**Minimum optical phonon frequency and effective electron mass of crystals of space group I4mm that contain oxygen**

This table lists the minimum optical phonon frequency and effective electron mass of 7 crystals of space group I4mm that contain oxygen. The values were calculated with PBE in the unnamed code.

| crystal | min. optical phonon at Γ (cm⁻¹) | electron mass (mₑ) |
|---|---|---|
| ZrWO5 | −163.94 | 0.4 |
| HfWO5 | −165.75 | 0.5 |
| WSnO5 | −155.05 | 1.0 |
| Ca4BiPO | 76.95 | 0.3 |
| ZrSnPb2O6 | −77.66 | 0.3 |
| Ca4BiAsO | 71.40 | 0.3 |
| Ca4BiSbO | 65.58 | 0.2 |

Most crystals with a larger effective electron mass show a lower minimum optical phonon frequency. This does not have to hold for every pair. Comparing Ca4BiPO and Ca4BiSbO shows an exception. The effective electron mass is larger for Ca4BiPO (0.3 mₑ) than for Ca4BiSbO (0.2 mₑ). The minimum optical phonon frequency, however, is higher for Ca4BiPO (76.95 cm⁻¹) than for Ca4BiSbO (65.58 cm⁻¹). One element changes down its group in the series Ca4BiPO 76.95 cm⁻¹, Ca4BiAsO 71.40 cm⁻¹, Ca4BiSbO 65.58 cm⁻¹. Along this series, the minimum optical phonon frequency drops at each step. The table lists the phonon frequencies. Imaginary frequencies are written in it as negative values. Such a frequency shows that the structure is not stable in this form.